# Change in volume per atom and distance to the site's neighbours of point defects in crystals that contain niobium

The change in volume per atom and distance to the site's neighbours of 15 point defects in crystals that contain niobium were calculated with MACE-MPA-0 in MACE and are gathered in the table that follows.

| crystal | crystal structure | defect | change in volume (%) | mean distance to neighbours (Å) |
|---|---|---|---|---|
| TaNbC | P3m1 | W-doped, cell of 27 atoms | -0.678 | 2.17 |
| Zr2NbN3 | P-3m1 | B-doped, cell of 24 atoms | 1.004 | 2.33 |
| TaNbC2 | P-6 | 16.7% Pb | 2.956 | 2.69 |
| LiNbO2 | Cmcm | 25% N, −1% biaxial strain in the (11-20) plane | 0.905 | 2.11 |
| Ta2Nb4C3N3 | P3m1 | 11.1% Si | 2.465 | 2.41 |
| TiNbGe4 | F222 | 16.7% Ta | -0.039 | 2.81 |
| NbN | WC type | O-doped, cell of 36 atoms | 0.193 | 2.27 |
| TaNbP2 | Imm2 | Zr-doped, cell of 36 atoms | 0.997 | 2.56 |
| NbVO5 | Cc | 5% N | 0.132 | 1.92 |
| Zr2NbCN2 | Imm2 | 10% O | 0.273 | 2.36 |
| KBa2Nb3O9 | P-3m1 | 11.1% W | 0.530 | 2.14 |
| ZrNbCN | R3m | 14.3% S | 3.241 | 2.48 |
| Nb3Te | Pm-3n | I-doped, cell of 32 atoms | -0.258 | 3.05 |
| Zr2Hf2NbN5 | R3m | P-doped, cell of 40 atoms | 1.909 | 2.42 |
| TaNbN2 | Pmm2 | O-doped, cell of 24 atoms | 0.178 | 2.27 |

Of the crystals in the table, I-doped Nb3Te has the largest distance to the site's neighbours, at 3.05 Å, and NbVO5 with 5% N has the smallest, at 1.92 Å. Whatever the distance to the site's neighbours, the change in volume per atom varies without any evident dependence on it in this set. The 3 crystals that contain oxygen have a mean distance to the site's neighbours of 2.06 Å, while the remaining ones average 2.48 Å.